The maximum atomic spin moment and volume per atom of 17 crystals that contain zinc were computed with PBE+U in VASP. The table collects the results. Calculations of this kind do not establish that all these crystals can be made. Some of them exist only on paper.

| crystal | max. spin moment of an atom (μB) | volume per atom (Å³) |
|---|---|---|
| Sr2Mn2Zn5F18 (P-1) | 4.68 | 13.5 |
| Zn4CoO5 (P3m1) | 2.70 | 12.4 |
| TiZnCoO4 (P4_122) | 2.70 | 11.1 |
| Eu2ZnO3 (C2/c) | 6.73 | 15.7 |
| Zn3CrNi3O8 (C2/m) | 2.12 | 10.3 |
| Sr2Zn5Fe2F18 (P-1) | 3.78 | 13.3 |
| Eu2Zn2In (P4/mbm) | 6.76 | 27.6 |
| Eu2Zn2Al7Rh3 (Cmcm) | 6.70 | 17.8 |
| K4Mn3ZnF12 (Im-3m) | 4.67 | 15.1 |
| MgZn3Ni3O8 (R-3m) | 1.66 | 10.0 |
| LiVZnF6 (P4_2nm) | 1.90 | 11.7 |
| Zn3FeBiO6 (Cm) | 4.24 | 13.3 |
| SrMnZnF7 (C2) | 3.83 | 13.3 |
| Mn3Zn5O8 (Cm) | 4.56 | 13.0 |
| V4Zn2O9 (P1) | 1.88 | 10.7 |
| MnZn2SiO5 (P4/nmm) | 4.60 | 11.4 |
| Zn3CdNi8O16 (P-4m2) | 1.50 | 10.6 |

Eu2Zn2In has the largest volume per atom, at 27.6 Å³, and MgZn3Ni3O8 the smallest, at 10.0 Å³. In general, a larger volume per atom goes with a larger maximum atomic spin moment, with some exceptions. Sr2Zn5Fe2F18 and MnZn2SiO5 go against this tendency. The volume per atom of Sr2Zn5Fe2F18 is larger (13.3 Å³ against 11.4 Å³), yet its maximum atomic spin moment is smaller (3.78 μB against 4.60 μB). LiVZnF6 and TiZnCoO4 likewise depart from the trend. Of the two, LiVZnF6 has the larger volume per atom (11.7 Å³ and 11.1 Å³). The maximum atomic spin moment of LiVZnF6 (1.90 μB) is nonetheless smaller than that of TiZnCoO4 (2.70 μB). Averaged over the 3 crystals that contain europium, the volume per atom is 20.4 Å³. The other crystals average 12.1 Å³.